Exercise: comparing lattice parameter b and mean nearest-neighbour distance across crystals of space group P2_1/c that contain sulfur

We start from a table of 6 crystals of space group P2_1/c that contain sulfur. The columns give the lattice parameter b and mean nearest-neighbour distance, which were obtained from PBEsol calculations run in SIESTA 5.4.2.

| crystal | b (Å) | mean nearest-neighbour distance (Å) |
|---|---|---|
| RbHSO4 | 5.635 | 1.5491 |
| ZnNiS4 | 5.694 | 2.1891 |
| TaRuS4 | 5.746 | 2.3604 |
| CsHSO4 | 5.749 | 1.5775 |
| ZnCuS4 | 5.800 | 2.1938 |
| ZrS2 | 6.392 | 2.5342 |

- In most rows, the mean nearest-neighbour distance is larger when the lattice parameter b is larger. This is a tendency rather than a strict rule.
- Compare CsHSO4 and ZnNiS4. CsHSO4 has the larger lattice parameter b, 5.749 Å against 5.694 Å. But its mean nearest-neighbour distance, 1.5775 Å, is smaller than the 2.1891 Å of ZnNiS4.
- TaRuS4 and CsHSO4 are close in lattice parameter b (5.746 Å and 5.749 Å) and still differ clearly in mean nearest-neighbour distance (2.3604 Å and 1.5775 Å).